## Table of effective hole mass, minimum direct gap and effective electron mass for crystals that contain oxygen

The effective hole mass, minimum direct gap and effective electron mass of 11 crystals that contain oxygen were calculated with r2SCAN, using Quantum ESPRESSO 7.5, and are collected in the table. The crystal structures had previously been relaxed with PBEsol.

<table>
<tr><th>crystal</th><th>hole mass (mₑ)</th><th>minimum direct gap (eV)</th><th>electron mass (mₑ)</th></tr>
<tr><td>SiO2 (P4_12_12)</td><td>1.8</td><td>6.15</td><td>0.5</td></tr>
<tr><td>YAlO3 (R-3c)</td><td>0.9</td><td>5.84</td><td>1.1</td></tr>
<tr><td>Y2O3 (P-3m1)</td><td>0.9</td><td>5.27</td><td>0.8</td></tr>
<tr><td>K2WO4 (C2/m)</td><td>3.1</td><td>5.21</td><td>2.1</td></tr>
<tr><td>CdCO3 (R-3c)</td><td>1.7</td><td>4.17</td><td>0.5</td></tr>
<tr><td>La2ZnO4 (I4/mmm)</td><td>0.7</td><td>3.38</td><td>0.5</td></tr>
<tr><td>SrCaTi2O6 (P4mm)</td><td>1.4</td><td>3.04</td><td>0.6</td></tr>
<tr><td>Li2La2Ti3O10 (I4/mmm)</td><td>1.4</td><td>2.80</td><td>0.6</td></tr>
<tr><td>Ca2NiPtO6 (P-3m1)</td><td>2.4</td><td>1.35</td><td>1.1</td></tr>
<tr><td>ZnO (wurtzite)</td><td>0.6</td><td>1.27</td><td>0.2</td></tr>
<tr><td>Sr2NiPtO6 (P-3m1)</td><td>2.6</td><td>1.23</td><td>1.2</td></tr>
</table>

At 6.15 eV, the minimum direct gap of SiO2 is the largest in the table. That of Sr2NiPtO6, 1.23 eV, is the smallest. No consistent trend connects the effective hole mass with the minimum direct gap in the table.